The following values of formation energy, elastic constant C12 and minimum optical phonon frequency were obtained from PBEsol calculations in VASP for 6 crystals of space group P3m1 that contain ruthenium.

```
crystal	formation energy (eV/atom)	C12 (GPa)	min. optical phonon at Γ (cm⁻¹)
Al3NiCuRu	-0.5203	123.5	129.39
Al3CoNiRu	-0.6547	127.2	189.55
Al3NiIrRu	-0.7769	150.3	155.35
CuAgRu	0.3385	187.7	81.92
CoNiRu	0.1605	190.2	123.80
NiPtRu2	0.0342	214.2	75.71
```

The highest elastic constant C12 in the table belongs to NiPtRu2, at 214.2 GPa, and the lowest to Al3NiCuRu, at 123.5 GPa. The table shows a tendency for the minimum optical phonon frequency to be lower in crystals whose elastic constant C12 is higher. One exception concerns Al3CoNiRu and Al3NiCuRu. The elastic constant C12 is higher for Al3CoNiRu (127.2 GPa) than for Al3NiCuRu (123.5 GPa), while the minimum optical phonon frequency of Al3CoNiRu, at 189.55 cm⁻¹, is higher than that of Al3NiCuRu, at 129.39 cm⁻¹. Among the crystals listed, 3 contain aluminium. Their mean elastic constant C12 is 133.7 GPa, compared with 197.4 GPa for the rest.